The values below are formation energy and density of states near the Fermi level of 9 crystals that contain zinc, computed with PBE as implemented in VASP. Mean atomic masses are taken from the formulas, while all other values are calculated.

| crystal | structure | mean atomic mass (u) | formation energy (eV/atom) | DOS within 0.2 eV of the Fermi level (states/eV per atom) |
|---|---|---|---|---|
| Ta2ZnSn | Pmmm | 136 | 0.16 | 0.540 |
| ZnIn3Pt2 | R3m | 133 | -0.42 | 0.430 |
| Mg2ZnAu3 | R-3m | 117 | -0.38 | 0.355 |
| Zn2HgSbP | P4mm | 97 | 0.11 | 0.365 |
| ZnTe | rock salt | 96 | -0.17 | 0.512 |
| Zn6AlBi | R-3m | 79 | 0.12 | 0.359 |
| MgZn2SbP | P4mm | 62 | -0.08 | 0.290 |
| Zn3SnS4 | P4/mmm | 55 | -0.40 | 0.161 |
| VZn2Al | P4/mmm | 52 | -0.15 | 0.348 |

The highest density of states near the Fermi level in the table belongs to Ta2ZnSn (0.540 states/eV per atom), the lowest to Zn3SnS4 (0.161 states/eV per atom). Where the density of states near the Fermi level is higher, the mean atomic mass is usually higher too. Against this tendency, ZnTe combines a higher density of states near the Fermi level than Mg2ZnAu3 (0.512 states/eV per atom against 0.355 states/eV per atom) with a mean atomic mass that is lower (96 u against 117 u).